## Worked example: maximum atomic spin moment and formation energy of crystals of space group P2_1/c that contain oxygen

In this exercise we look at 11 crystals of space group P2_1/c that contain oxygen. For each one, the maximum atomic spin moment and formation energy were calculated with PBE+U, using VASP.

| crystal | max. spin moment of an atom (μB) | formation energy (eV/atom) |
|---|---|---|
| GdMoO4F | 6.8 | -3.020 |
| Y2CrFeO6 | 4.3 | -3.051 |
| La2FeNiO6 | 4.1 | -2.677 |
| Tl2Fe2O3 | 3.7 | -1.071 |
| MnIn2CoO6 | 3.3 | -1.767 |
| Na4Co2O5 | 2.9 | -1.573 |
| Rb2KCrO3 | 2.8 | -1.706 |
| Cr2Cu2Bi2O9 | 2.0 | -1.523 |
| Li3TiV3O8 | 1.8 | -2.680 |
| V2CuAs2O10 | 1.1 | -1.872 |
| Ca2LaVO6 | 0.0 | -3.132 |

In this set of crystals, knowing the maximum atomic spin moment tells us little about the formation energy. Reading down the maximum atomic spin moment column, GdMoO4F has the largest value at 6.8 μB, and Ca2LaVO6 has the smallest at 0.0 μB.